### Maximum gap near the Fermi level and substitution energy of germanium-doped crystals: Calculated Values

Calculated with r2SCAN in VASP 6.6.1, the maximum gap near the Fermi level and substitution energy of 17 germanium-doped crystals are collected in the table below.

<table>
<tr><th>crystal</th><th>crystal structure</th><th>defect</th><th>max. gap near the Fermi level (eV)</th><th>substitution energy (eV)</th></tr>
<tr><td>In3AsP2</td><td>Pmm2</td><td>Ge-doped, cell of 24 atoms</td><td>0.232</td><td>1.566</td></tr>
<tr><td>CdSiAs2</td><td>I-42d</td><td>Ge-doped, cell of 32 atoms</td><td>0.674</td><td>1.331</td></tr>
<tr><td>SiB3</td><td>Imma</td><td>Ge-doped, cell of 32 atoms</td><td>1.089</td><td>3.318</td></tr>
<tr><td>GaAl3N4</td><td>Cm</td><td>Ge-doped, cell of 32 atoms</td><td>3.591</td><td>3.350</td></tr>
<tr><td>Ba3Nb2O8</td><td>R-3m</td><td>Ge-doped, cell of 26 atoms</td><td>5.036</td><td>6.200</td></tr>
<tr><td>MgO</td><td>rock salt</td><td>Ge-doped, cell of 54 atoms</td><td>3.291</td><td>6.116</td></tr>
<tr><td>AlN</td><td>rock salt</td><td>Ge-doped, cell of 54 atoms</td><td>2.957</td><td>12.174</td></tr>
<tr><td>LiNbO3</td><td>R3c</td><td>Ge-doped, cell of 40 atoms</td><td>3.473</td><td>6.927</td></tr>
<tr><td>CdCN2</td><td>R-3m</td><td>Ge-doped, cell of 64 atoms</td><td>2.029</td><td>3.188</td></tr>
<tr><td>Si</td><td>diamond</td><td>Ge-doped, cell of 54 atoms</td><td>0.777</td><td>0.052</td></tr>
<tr><td>AlInP2</td><td>I-42d</td><td>Ge-doped, cell of 32 atoms</td><td>1.131</td><td>1.545</td></tr>
<tr><td>AlGa3As2P2</td><td>Cm</td><td>Ge-doped, cell of 32 atoms</td><td>1.409</td><td>1.934</td></tr>
<tr><td>ScAl2InN4</td><td>I-4</td><td>Ge-doped, cell of 32 atoms</td><td>2.833</td><td>1.716</td></tr>
<tr><td>BeSnAs2</td><td>I-42d</td><td>Ge-doped, cell of 32 atoms</td><td>0.874</td><td>0.188</td></tr>
<tr><td>SrSiO3</td><td>cubic perovskite</td><td>Ge-doped, cell of 40 atoms</td><td>3.021</td><td>2.777</td></tr>
<tr><td>MgCu2SiS4</td><td>Pmn2_1</td><td>Ge-doped, cell of 32 atoms</td><td>1.760</td><td>0.998</td></tr>
<tr><td>AlIn3P4</td><td>P-43m</td><td>Ge-doped, cell of 32 atoms</td><td>1.225</td><td>2.397</td></tr>
</table>

Of all entries, Ge-doped Ba3Nb2O8 reaches the largest maximum gap near the Fermi level (5.036 eV) and Ge-doped In3AsP2 the smallest (0.232 eV). Where the substitution energy is higher, the maximum gap near the Fermi level is usually larger too. Ge-doped SiB3 and Ge-doped ScAl2InN4 run against this tendency: Ge-doped SiB3 has the higher substitution energy (3.318 eV against 1.716 eV), yet its maximum gap near the Fermi level is smaller, 1.089 eV against 2.833 eV. Another case runs against the trend. Ge-doped AlN has a higher substitution energy than Ge-doped GaAl3N4, 12.174 eV against 3.350 eV, but its maximum gap near the Fermi level of 2.957 eV is smaller than the 3.591 eV of Ge-doped GaAl3N4. With almost equal substitution energies of 3.318 eV and 3.350 eV, the crystals Ge-doped SiB3 and Ge-doped GaAl3N4 still differ in maximum gap near the Fermi level, at 1.089 eV and 3.591 eV.